The table lists maximum zone-centre phonon frequency without LO shift and formation energy for 11 crystals that contain bromine, calculated with PET-OMat-S+D3(BJ) in UPET.

```
crystal       structure  max. phonon at Γ, no LO shift (cm⁻¹)  formation energy (eV/atom)
SbSBr              Pnma                                   315                     -0.6513
SrPbAsBr           Pmm2                                   177                     -0.8415
TiPBr              P3m1                                   378                     -0.8964
NbSeSBr2            P-1                                   467                     -0.9755
TaSbBr8            P2/m                                   248                     -0.9875
MgHgBr2Cl2           Cm                                   272                     -1.3459
CsRbPb2Br6       P4/mmm                                   160                     -1.5052
CsRbGa2BrCl5       Imm2                                   246                     -1.6337
RbBr          rock salt                                    87                     -1.9976
KBr           rock salt                                   116                     -2.0061
CsBr          rock salt                                    72                     -2.0332
```

The largest value of formation energy is found for SbSBr, the smallest for CsBr. The two values are -0.6513 eV/atom and -2.0332 eV/atom. Crystals with a higher maximum zone-centre phonon frequency without LO shift mostly have a higher formation energy as well. MgHgBr2Cl2 and SrPbAsBr deviate from this tendency. MgHgBr2Cl2 has the higher maximum zone-centre phonon frequency without LO shift of the two (272 cm⁻¹ against 177 cm⁻¹), yet its formation energy is lower than that of SrPbAsBr (-1.3459 eV/atom against -0.8415 eV/atom).